**Tabulated ionisation energy, electron affinity and minimum direct gap for films that contain antimony**

For 11 films that contain antimony, the ionisation energy, electron affinity and minimum direct gap were computed with CP2K using PBE. The values are collected in the table below. The structures used here are those obtained from a preceding relaxation with PBEsol.

<table>
<tr><th>crystal</th><th>crystal structure</th><th>film</th><th>ionisation energy (eV)</th><th>electron affinity (eV)</th><th>minimum direct gap (eV)</th></tr>
<tr><td>Bi2Sb2Te5Se(010)</td><td>Cm</td><td>8.6 Å</td><td>4.75</td><td>4.15</td><td>0.652</td></tr>
<tr><td>Al2Ga3Sb5(11-20)</td><td>R3m</td><td>8.7 Å</td><td>4.67</td><td>4.04</td><td>1.058</td></tr>
<tr><td>GaInSb2(11-20)</td><td>P3m1</td><td>8.9 Å</td><td>4.72</td><td>3.77</td><td>1.167</td></tr>
<tr><td>Ir2SbAsS2(001)</td><td>P2_1</td><td>5.9 Å</td><td>4.87</td><td>4.44</td><td>0.502</td></tr>
<tr><td>Al2SbP(11-20)</td><td>P3m1</td><td>8.2 Å</td><td>5.19</td><td>3.91</td><td>1.304</td></tr>
<tr><td>In2SbP(11-20)</td><td>P3m1</td><td>8.7 Å</td><td>4.93</td><td>3.83</td><td>1.099</td></tr>
<tr><td>BaTaSbO6(11-20)</td><td>P312</td><td>5.4 Å</td><td>6.37</td><td>3.83</td><td>2.540</td></tr>
<tr><td>Al5Sb4As(11-20)</td><td>R3m</td><td>8.6 Å</td><td>4.96</td><td>4.21</td><td>1.134</td></tr>
<tr><td>Al4GaSb5(100)</td><td>Imm2</td><td>8.7 Å</td><td>4.74</td><td>4.06</td><td>0.697</td></tr>
<tr><td>AlSb(110)</td><td>zinc blende</td><td>13.1 Å</td><td>4.93</td><td>4.28</td><td>1.265</td></tr>
<tr><td>Al6SbAs3P2(10-10)</td><td>P31m</td><td>12.0 Å</td><td>5.35</td><td>3.77</td><td>1.576</td></tr>
</table>

Within this set, BaTaSbO6(11-20) shows the largest minimum direct gap and Ir2SbAsS2(001) the smallest. The table shows a general tendency for the minimum direct gap to rise with the ionisation energy, even if individual crystals depart from it. The tendency is not without exceptions. Thus Ir2SbAsS2(001) has a higher ionisation energy than Al2Ga3Sb5(11-20) (4.87 eV against 4.67 eV), yet its minimum direct gap is smaller: 0.502 eV compared with 1.058 eV.